For 10 crystals that contain magnesium, the minimum optical phonon frequency, Young's modulus, elastic constant C44 and elastic constant C12 given here were obtained from calculations with SevenNet-0+D3(BJ), performed in SevenNet.

```
crystal    structure  min. optical phonon at Γ (cm⁻¹)  Young's modulus (GPa)  C44 (GPa)  C12 (GPa)
MgZnCo4O8      F-43m                            147.3                    152       73.4     256.13
MgZnAl4O8      F-43m                            192.3                    233      124.2     151.52
MgZnGa4O8      F-43m                            117.2                    175       95.8     146.19
Mg2SiGeO6         R3                            230.8                    253       83.1     140.79
MgZnSi2O6         R3                            154.7                    239       62.4     133.99
Mg2GeSnO6         R3                            162.9                    196       66.3     132.65
MgTiO3           R3c                            221.6                    186       64.1     126.80
MgZnIn4O8      F-43m                             69.0                    130       57.9     113.71
MgZn2CdO4       P3m1                             46.9                     81       22.6      96.79
Mg2ZnCdS4       P3m1                             39.1                     52       16.5      50.63
```

A higher minimum optical phonon frequency is, for the most part, accompanied by a higher Young's modulus. One deviation concerns MgTiO3 and MgZnSi2O6. The minimum optical phonon frequency is higher for MgTiO3, at 221.6 cm⁻¹ against 154.7 cm⁻¹, but the Young's modulus of MgTiO3, 186 GPa, is lower than that of MgZnSi2O6, 239 GPa. The 7 crystals that contain zinc have a mean minimum optical phonon frequency of 109.5 cm⁻¹, while the remaining crystals have a mean of 205.1 cm⁻¹. In the series MgZnAl4O8 192.3 cm⁻¹, MgZnGa4O8 117.2 cm⁻¹, MgZnIn4O8 69.0 cm⁻¹, a single element is replaced by the next one down its group of the periodic table, and the minimum optical phonon frequency falls at each step. The highest minimum optical phonon frequency in the table belongs to Mg2SiGeO6, with 230.8 cm⁻¹. The lowest minimum optical phonon frequency is that of Mg2ZnCdS4, with 39.1 cm⁻¹.

Computations of this nature leave open whether every one of these crystals can be produced, and a number of them remain theoretical.